The table lists 9 single layers that contain arsenic with their mean nearest-neighbour distance, ionisation energy and band gap. All values were calculated with r2SCAN in GPAW 26.7.0.

| crystal | mean nearest-neighbour distance (Å) | ionisation energy (eV) | band gap (eV) |
|---|---|---|---|
| GaAs | 2.34 | 5.40 | 0.64 |
| Ga3As2N | 2.03 | 4.93 | 0.65 |
| BiAsTe2Se | 2.84 | 5.28 | 0.68 |
| Cr2AsPS8 | 2.16 | 6.23 | 0.85 |
| BAs | 1.95 | 5.10 | 0.98 |
| GeAs | 2.45 | 5.54 | 1.84 |
| SiAs | 2.36 | 5.73 | 2.04 |
| SbAsI6 | 2.91 | 6.30 | 2.29 |
| AsI3 | 2.88 | 6.47 | 2.47 |

On the whole, a crystal with a larger band gap also has a higher ionisation energy. This is a tendency, not a law. BAs and GaAs break the pattern. With 0.98 eV against 0.64 eV, BAs has the larger band gap. Its ionisation energy of 5.10 eV is lower than the 5.40 eV of GaAs. AsI3 has the largest band gap in the table, at 2.47 eV. GaAs has the smallest band gap, at 0.64 eV.